Using TPSS in VASP, we calculated the densities of states near the Fermi level of 9 crystals of space group P3m1, and the results are collected in the table below. The structures used here come from an earlier relaxation with r2SCAN, a different method from the one used for the values. The mean atomic mass in the table is not a calculated result, but follows directly from each formula.

| crystal | DOS within 0.2 eV of the Fermi level (states/eV per atom) | mean atomic mass (u) |
|---|---|---|
| TaBC2 | 0.426 | 53.95 |
| Ti3VAl2C2 | 0.421 | 34.07 |
| TaNbVC3 | 0.413 | 60.14 |
| WSiC2 | 0.394 | 58.99 |
| VBC2 | 0.324 | 21.44 |
| HfTaNbC3 | 0.275 | 81.40 |
| NbSiC2 | 0.238 | 36.25 |
| VSiC2 | 0.225 | 25.76 |
| TaSiC2 | 0.211 | 58.26 |

The mean atomic mass and the density of states near the Fermi level show no clear relation to each other here. The mean atomic mass of WSiC2 (58.99 u) is close to that of TaSiC2 (58.26 u), but the density of states near the Fermi level is not: 0.394 states/eV per atom for WSiC2, 0.211 states/eV per atom for TaSiC2.